With PET-OMat-S in UPET 0.3.1, we calculate the change in volume per atom, substitution energy and distance to the site's neighbours of 7 point defects in crystals that contain lutetium and list them below.

```
crystal,crystal structure,defect,change in volume (%),substitution energy (eV),mean distance to neighbours (Å)
LuInAu2,Heusler,"Al-doped, cell of 32 atoms",-0.8,-0.307,2.8074
LuMnCoSi2,I-4m2,"Y-doped, cell of 25 atoms",0.6,-0.075,3.0764
LuRu2Si2,I4/mmm,"Ge-doped, cell of 25 atoms",0.7,0.711,2.4444
LuAl7Au3,R-3c,"Li-doped, cell of 44 atoms",-0.2,1.856,2.5807
NaLuS2,R-3m,"As-doped, cell of 28 atoms",1.4,3.042,2.8318
LuSc3N4,R-3m,"Ca-doped, cell of 32 atoms",1.5,3.182,2.3830
LuAl3O6,R3,"Ge-doped, cell of 40 atoms",0.7,5.055,1.9565
```

The distance to the site's neighbours ranges from 1.9565 Å for Ge-doped LuAl3O6 to 3.0764 Å for Y-doped LuMnCoSi2. Where the substitution energy is higher, the distance to the site's neighbours tends to be smaller. The tendency fails for As-doped NaLuS2 against Ge-doped LuRu2Si2: the substitution energy of As-doped NaLuS2 is higher (3.042 eV versus 0.711 eV), and still its distance to the site's neighbours is larger (2.8318 Å versus 2.4444 Å).

We treat the defects as neutral and take the pure elements as the source and sink of exchanged atoms.